The table lists the maximum shift of a host atom and outward shift of the neighbours of 10 point defects in crystals that contain aluminium, all calculated with CHGNet 0.3.0+D3(BJ) in the chgnet package.

```
crystal      crystal structure                                               defect  max. shift of a host atom (Å)  mean outward shift of neighbours (Å)
Al4InAs3P2                 R3m           P vacancy (next to 4 Al), cell of 29 atoms                            0.3                                -0.128
Al2Ga3In3N8               P3m1    In-on-Ga antisite (site 2 of 3), cell of 48 atoms                            0.2                                 0.165
Sc3AlN4                 I4/mmm           Sc vacancy (site 2 of 2), cell of 31 atoms                            0.1                                 0.095
VAl3O6                      R3                          V vacancy, cell of 39 atoms                            0.3                                 0.101
AlCuMo2O8                   P2            O vacancy (site 2 of 4), cell of 23 atoms                            0.2                                 0.096
AlInCdO4                  Imma                         Cd vacancy, cell of 27 atoms                            0.1                                 0.053
Al2InN3                   P3m1            N vacancy (site 1 of 6), cell of 35 atoms                            0.4                                 0.102
AlN                   wurtzite                   N-on-Al antisite, cell of 36 atoms                            0.3                                -0.066
AlGa4P5                   Imm2  P vacancy (next to 2 Al and 2 Ga), cell of 29 atoms                            0.1                                -0.070
Al2Ga4P3N3                P3m1     Ga-on-P antisite (site 2 of 3), cell of 36 atoms                            0.2                                 0.084
```

In this set, the outward shift of the neighbours does not follow the maximum shift of a host atom in any recognizable way. A mean outward shift of the neighbours of -0.038 Å characterizes the 3 crystals that contain phosphorus, while the remaining crystals average 0.078 Å.